Overview of the calculated mean nearest-neighbour distance and band gap of sheets that contain scandium

For 11 sheets that contain scandium, the mean nearest-neighbour distance and band gap were calculated with PBEsol using Quantum ESPRESSO 7.5, and the results are given in the table.

| crystal | mean nearest-neighbour distance (Å) | band gap (eV) |
|---|---|---|
| ScBCO | 1.819 | 0.407 |
| ScAlO3 | 1.901 | 2.256 |
| Sc4CCl4O | 2.370 | 0.000 |
| Sc4SiCl4O | 2.463 | 0.000 |
| Sc2ZnSe4 | 2.528 | 0.992 |
| MgSc2Se4 | 2.534 | 1.449 |
| Sc2CdSe4 | 2.545 | 1.258 |
| Sc2Ge2S5 | 2.571 | 0.854 |
| Sc2GeTe2S2 | 2.643 | 0.000 |
| Sc2Pb2S5 | 2.684 | 0.490 |
| Sc2GeTe3Se | 2.763 | 0.000 |

Within this set, the band gap cannot be inferred from the mean nearest-neighbour distance, as no clear trend connects the two.